Using VASP with PBEsol, I obtained Grüneisen parameter, Fermi velocity, transverse speed of sound and heat capacity at 300 K for 10 crystals of space group Cmcm. These are listed in the table.

```
crystal  Grüneisen parameter at 300 K  mean Fermi velocity (×10⁵ m/s)  transverse speed of sound (km/s)  isobaric heat capacity at 300 K (J/(K·mol of atoms))
HfAl                             1.48                           4.726                             2.893                                                 23.45
HfSi                             1.61                           5.388                             3.093                                                 22.40
NbSi                             1.89                           5.064                             3.941                                                 22.15
SrPb                             1.45                           4.469                             1.617                                                 25.52
YGa                              1.32                           2.977                             2.832                                                 24.95
LaPt                             1.82                           5.537                             1.464                                                 25.48
CaSi                             1.30                           3.732                             4.086                                                 23.46
ScSi                             1.37                           4.307                             4.622                                                 22.44
SrPd                             1.24                           3.456                             1.835                                                 25.07
TiSi                             1.45                           3.359                             4.725                                                 21.41
```

The highest Fermi velocity in the table belongs to LaPt (5.537 ×10⁵ m/s), the lowest to YGa (2.977 ×10⁵ m/s). As a rule, the Grüneisen parameter is larger where the Fermi velocity is higher, though not in every case.

An exception is CaSi: its Fermi velocity (3.732 ×10⁵ m/s) is higher than that of TiSi (3.359 ×10⁵ m/s), yet its Grüneisen parameter (1.30) is smaller than that of TiSi (1.45). Another exception concerns SrPd and YGa: SrPd has the higher Fermi velocity (3.456 ×10⁵ m/s against 2.977 ×10⁵ m/s), yet its Grüneisen parameter is smaller than that of YGa (1.24 against 1.32).